The table below holds 8 crystals of three elements. Its columns give the minimum direct gaps. The values come from calculations with PBE in FLEUR MaX-R8.1. Structure relaxation was done separately, with PBE+D3(BJ). The mean atomic mass is not a calculated result. It follows directly from the formula.

| crystal | structure | minimum direct gap (eV) | mean atomic mass (u) |
|---|---|---|---|
| WSeS | R3m | 1.8 | 98.3 |
| HfSeS | P2_1/m | 0.7 | 96.5 |
| ZnSnSe2 | R3m | 0.7 | 85.5 |
| MoSeS | R3m | 1.6 | 69.0 |
| MgZnBr4 | P2/m | 3.4 | 68.2 |
| Al2TeSe | R3m | 1.3 | 65.1 |
| TiPtS4 | P2/m | 0.4 | 61.9 |
| ZnSnO2 | P4mm | 1.8 | 54.0 |

The minimum direct gap is largest for MgZnBr4 (3.4 eV). It is smallest for TiPtS4 (0.4 eV). The minimum direct gap and the mean atomic mass show no clear relation in this table. Split the table into two groups. The 3 crystals that contain zinc average 2.0 eV in minimum direct gap. The rest average 1.2 eV.